# Table of minimum direct gap, ionisation energy and electron affinity for films with (001) faces

For 7 films with (001) faces, the minimum direct gap, ionisation energy and electron affinity were calculated with revPBE, using Quantum ESPRESSO 7.5, and the results are collected in the table. All calculations start from structures that were relaxed earlier with PBEsol.

| crystal | crystal structure | film | minimum direct gap (eV) | ionisation energy (eV) | electron affinity (eV) |
|---|---|---|---|---|---|
| LaTaO4(001) | C2/m | 14.2 Å | 3.832 | 6.005 | 2.407 |
| Mg2PbSe3(001) | – | 9 Å, Mg at the surface | 0.724 | 4.951 | 4.569 |
| HfTiO4(001) | P-42_1m | 18.5 Å | 2.508 | 4.848 | 2.351 |
| PbSe(001) | – | 9 Å, Pb at the surface | 0.878 | 4.389 | 3.511 |
| CdSb(001) | Pbca | 4.3 Å | 1.236 | 4.295 | 3.288 |
| Sr2PbSe3(001) | – | 9 Å, Sr at the surface | 1.336 | 3.994 | 2.658 |
| Ba2PbSe3(001) | – | 9 Å, Ba at the surface | 1.358 | 3.593 | 2.234 |

As a rule, where the electron affinity is larger, the minimum direct gap is smaller. LaTaO4(001) and Ba2PbSe3(001) go against this tendency: LaTaO4(001) has the larger electron affinity (2.407 eV against 2.234 eV), yet its minimum direct gap is larger, 3.832 eV against 1.358 eV. A mean minimum direct gap of 1.074 eV is found for the 4 crystals that contain lead, compared with 2.525 eV for all others. In the minimum direct gap column, the top value is found for LaTaO4(001) and the bottom value for Mg2PbSe3(001), 3.832 eV and 0.724 eV respectively.